This entry collects density of states near the Fermi level and distance to the site's neighbours of 19 zinc-doped crystals. We calculated everything with PBEsol, using the unnamed plane-wave code.

| crystal | crystal structure | defect | DOS within 0.4 eV of the Fermi level (states/eV per atom) | mean distance to neighbours (Å) |
|---|---|---|---|---|
| Ca2Al7Cu | Cmm2 | Zn-doped, cell of 30 atoms | 0.3 | 2.585 |
| Sr2CoCu2S2O2 | I4/mmm | Zn-doped, cell of 36 atoms | 0.3 | 2.363 |
| ThRhSi3 | I4mm | Zn-doped, cell of 25 atoms | 0.4 | 2.522 |
| NbN | NiAs type | Zn-doped, cell of 36 atoms | 0.3 | 2.237 |
| Ca2Co2O5 | Pbam | Zn-doped, cell of 36 atoms | 0.6 | 1.966 |
| Zr3AlIn2 | P4/mmm | Zn-doped, cell of 24 atoms | 0.7 | 2.977 |
| NaIn2TlC2 | P-6m2 | Zn-doped, cell of 24 atoms | 0.3 | 3.542 |
| Al4SbP3 | R3m | Zn-doped, cell of 32 atoms | 0.1 | 2.372 |
| Al2NiO4 | spinel | Zn-doped, cell of 56 atoms | 0.4 | 2.073 |
| MnPtSn | half-Heusler | Zn-doped, cell of 24 atoms | 0.5 | 2.651 |
| Ti2SiGe | Pm | Zn-doped, cell of 32 atoms | 0.6 | 2.752 |
| NiCuPd4Sn2 | Pmmm | Zn-doped, cell of 32 atoms | 0.4 | 2.745 |
| Ti5Al2C3 | R-3m | Zn-doped, cell of 40 atoms | 0.4 | 2.958 |
| MoB4 | Immm | Zn-doped, cell of 25 atoms | 0.1 | 2.099 |
| BaIn9Ir2 | P6/mmm | Zn-doped, cell of 24 atoms | 0.2 | 3.018 |
| CuAg4PdSn2 | Pm | Zn-doped, cell of 32 atoms | 0.3 | 2.906 |
| Cu3Sn | P6_3/mmc | Zn-doped, cell of 24 atoms | 0.3 | 2.622 |
| CuPt7 | Fm-3m | Zn-doped, cell of 32 atoms | 1.1 | 2.753 |
| TiAl3 | Cu3Au type | Zn-doped, cell of 32 atoms | 0.5 | 2.780 |

The distance to the site's neighbours of Zn-doped NaIn2TlC2 is largest in the table at 3.542 Å, while that of Zn-doped Ca2Co2O5 is smallest at 1.966 Å. There is no obvious pattern linking distance to the site's neighbours to density of states near the Fermi level among these crystals. The 3 crystals that contain indium have a mean distance to the site's neighbours of 3.179 Å. For the others the mean is 2.524 Å.